# Table of outward shift of the neighbours, maximum shift of a host atom and gap between filled and empty levels for tin vacancies in crystals that contain sulfur

The data set covers 10 tin vacancies in crystals that contain sulfur. For each crystal it gives outward shift of the neighbours, maximum shift of a host atom and gap between filled and empty levels, calculated with r2SCAN+D3(BJ) using VASP.

```
crystal     crystal structure                                               defect  mean outward shift of neighbours (Å)  max. shift of a host atom (Å)  gap between filled and empty levels (eV)
GeSn3Se4S4              P-3m1  Sn vacancy (next to 3 S and 3 Se), cell of 35 atoms                                 -0.22                          2.797                                       0.5
Sn4Se7S                    Pm           Sn vacancy (site 1 of 4), cell of 23 atoms                                 -0.36                          2.130                                       0.5
GeSnS4                   P3m1                         Sn vacancy, cell of 23 atoms                                 -0.25                          1.184                                       0.3
Sn4SeS7                    Cm           Sn vacancy (site 3 of 4), cell of 23 atoms                                  0.02                          1.136                                       1.2
PtSn3S8                  C2/m           Sn vacancy (site 1 of 2), cell of 23 atoms                                  0.01                          1.092                                       1.4
SnSeS                  P6_3mc                         Sn vacancy, cell of 23 atoms                                 -0.01                          1.083                                       0.9
GeSnSe3S                 P3m1                         Sn vacancy, cell of 23 atoms                                 -0.03                          1.038                                       0.3
HfSnS4                  P-3m1                         Sn vacancy, cell of 23 atoms                                  0.00                          1.034                                       1.2
PtSnS4                  P-3m1                         Sn vacancy, cell of 23 atoms                                 -0.01                          1.014                                       1.2
SnS2                CdI2 type                         Sn vacancy, cell of 26 atoms                                 -0.07                          0.074                                       0.0
```

The gap between filled and empty levels ranges from 0.0 eV for the Sn vacancy in SnS2 to 1.4 eV for the Sn vacancy in PtSn3S8. Where the outward shift of the neighbours is larger, the gap between filled and empty levels is usually larger too.

The Sn vacancy in SnS2 and the Sn vacancy in Sn4Se7S are one exception to this. The outward shift of the neighbours of the Sn vacancy in SnS2 is larger (-0.07 Å against -0.36 Å). Its gap between filled and empty levels is smaller (0.0 eV against 0.5 eV). The tendency also fails for the Sn vacancy in GeSnSe3S and the Sn vacancy in GeSn3Se4S4. The Sn vacancy in GeSnSe3S has the larger outward shift of the neighbours of the two, with -0.03 Å compared to -0.22 Å. Its gap between filled and empty levels of 0.3 eV is nevertheless smaller than the 0.5 eV of the Sn vacancy in GeSn3Se4S4.